We used UPET 0.3.1 with PET-OMAD-S to calculate the shear modulus and minimum optical phonon frequency of 12 crystals of space group Imm2 that contain antimony. The table shows what came out. We did not need any calculation for the mean atomic mass, because it comes straight from the formula.

```
crystal      shear modulus (GPa)  mean atomic mass (u)  min. optical phonon at Γ (cm⁻¹)
AlB4Sb5                       55                  67.9                               70
Al2GaSb2N                     36                  63.5                               60
Ga5SbAs4                      36                  77.0                               55
Al5SbAs4                      34                  55.6                               61
Al3SbAsP                      33                  51.4                               70
Al2Ga3Sb4As                   28                  82.5                               45
Al2InSb3                      24                  89.0                               47
In5SbAs4                      23                  99.6                               39
GaIn2Sb3                      22                 110.8                               44
GaIn2Sb2As                    21                 103.0                               37
NbSbAs2I2                     12                 103.1                               42
BiSb3Te5Se                    10                 129.1                               14
```

Crystals with a higher minimum optical phonon frequency mostly have a lower mean atomic mass. One case that goes against this is GaIn2Sb3 compared with In5SbAs4. With a minimum optical phonon frequency of 44 cm⁻¹ against 39 cm⁻¹, GaIn2Sb3 has the higher minimum optical phonon frequency, but its mean atomic mass of 110.8 u is higher than the 99.6 u of In5SbAs4. The minimum optical phonon frequency falls steadily along Al5SbAs4 61 cm⁻¹, Ga5SbAs4 55 cm⁻¹, In5SbAs4 39 cm⁻¹, where one element moves down its group of the periodic table. The 6 crystals that contain aluminium have a mean minimum optical phonon frequency of 59 cm⁻¹, compared with 38 cm⁻¹ for the others.